Calculated density and mean nearest-neighbour distance for crystals of space group P-6m2

The table below lists the density and mean nearest-neighbour distance of 9 crystals of space group P-6m2, all of which I calculated with r2SCAN+D3(BJ) in VASP.

| crystal | density (g/cm³) | mean nearest-neighbour distance (Å) |
|---|---|---|
| TiMoS4 | 4.085 | 2.41 |
| ReMoSe4 | 8.076 | 2.52 |
| ZnGa2SnO6 | 6.095 | 1.97 |
| InB7N8 | 2.941 | 1.58 |
| ReTeS | 9.042 | 2.55 |
| NbSnS4 | 4.492 | 2.53 |
| ZrMoS4 | 4.360 | 2.49 |
| NbWSe2S2 | 6.940 | 2.50 |
| HfMoS4 | 5.625 | 2.47 |

Where one crystal has a larger mean nearest-neighbour distance than another, its density is usually higher too. Compare ZrMoS4 and ZnGa2SnO6. Although the mean nearest-neighbour distance of ZrMoS4 (2.49 Å) is larger than that of ZnGa2SnO6 (1.97 Å), the density of ZrMoS4 (4.360 g/cm³) is lower than that of ZnGa2SnO6 (6.095 g/cm³). ZrMoS4 and NbWSe2S2 have nearly the same mean nearest-neighbour distance, 2.49 Å and 2.50 Å, but clearly different densities: 4.360 g/cm³ and 6.940 g/cm³.